Computed density and mean nearest-neighbour distance of crystals that contain oxygen

This page collects the density and mean nearest-neighbour distance of 10 crystals that contain oxygen, as calculated with PET-OMAD-S in UPET 0.3.1. The mean atomic mass is not a calculated result. It follows directly from the chemical formula.

| crystal | density (g/cm³) | mean atomic mass (u) | mean nearest-neighbour distance (Å) |
|---|---|---|---|
| CuPtSeO (R3m) | 10.6 | 88.40 | 2.0692 |
| Ba2TaBiO6 (C2/m) | 8.1 | 76.06 | 2.1632 |
| LiHf2BiO6 (P4/mmm) | 8.3 | 66.89 | 2.1846 |
| Hf3TiO8 (Pmm2) | 9.3 | 59.28 | 1.9843 |
| BaScO3 (cubic perovskite) | 5.4 | 46.06 | 2.2436 |
| HfSiO4 (Cmmm) | 7.4 | 45.10 | 1.8455 |
| ScInO3 (R32) | 5.7 | 41.55 | 2.0945 |
| ZrO2 (Pnma) | 3.3 | 41.07 | 1.9905 |
| Ca3CdO4 (Cmmm) | 4.6 | 37.08 | 2.3584 |
| Na3LiO2 (Pn-3m) | 2.3 | 17.98 | 2.3256 |

There is a general tendency here: where the mean atomic mass is higher, the density is usually higher as well. One exception is Ba2TaBiO6 against Hf3TiO8: Ba2TaBiO6 has the higher mean atomic mass (76.06 u against 59.28 u), yet its density is lower, at 8.1 g/cm³ compared with 9.3 g/cm³. Although the atoms of Ba2TaBiO6 are heavier, it is the less dense of the two because they take up more room (15.6 Å³ per atom against 10.6 Å³ for Hf3TiO8). The 3 crystals that contain hafnium have a mean density of 8.3 g/cm³, compared with 5.7 g/cm³ for the rest. In this set, Na3LiO2 has the lowest density, at 2.3 g/cm³, and CuPtSeO the highest density, at 10.6 g/cm³.